Each row of the table is one of 12 films that contain aluminium, and the columns give the mean nearest-neighbour distance and surface energy. All values come from calculations with MACE-MPA-0, run in MACE 0.3.16.

| crystal | crystal structure | film | mean nearest-neighbour distance (Å) | surface energy (J/m²) |
|---|---|---|---|---|
| ScAlO3(001) | Pnma | 4.9 Å | 1.885 | 1.516 |
| Al4Co3(001) | C2/m | 13.5 Å | 2.381 | 1.563 |
| Al2Ni(11-20) | P-3m1 | 7.0 Å | 2.404 | 1.279 |
| AlNi(11-20) | R-3m | 5.5 Å | 2.432 | 1.592 |
| GaAlAs2(11-20) | R3m | 6.0 Å | 2.448 | 0.624 |
| Al2AsP(11-20) | R-3m | 12.7 Å | 2.481 | 0.697 |
| Al2Cu(111) | antifluorite | 16.5 Å | 2.487 | 1.140 |
| AlIn4As2P3(010) | Cm | 8.3 Å | 2.495 | 0.538 |
| Al4CuRu(100) | I422 | 8.9 Å | 2.499 | 1.593 |
| AlGaSbAs(11-20) | P3m1 | 8.3 Å | 2.506 | 0.426 |
| Al2NiRu(110) | P4/mmm | 10.5 Å | 2.518 | 1.955 |
| NbAlRu2(110) | Heusler | 6.5 Å | 2.658 | 2.342 |

Of all crystals in the table, NbAlRu2(110) has the largest mean nearest-neighbour distance (2.658 Å) and ScAlO3(001) the smallest (1.885 Å). There is no clear connection between the mean nearest-neighbour distance and the surface energy among these crystals. Although Al4CuRu(100) and AlGaSbAs(11-20) are almost equal in mean nearest-neighbour distance (2.499 Å against 2.506 Å), the surface energy of Al4CuRu(100) is 1.593 J/m² and that of AlGaSbAs(11-20) is 0.426 J/m².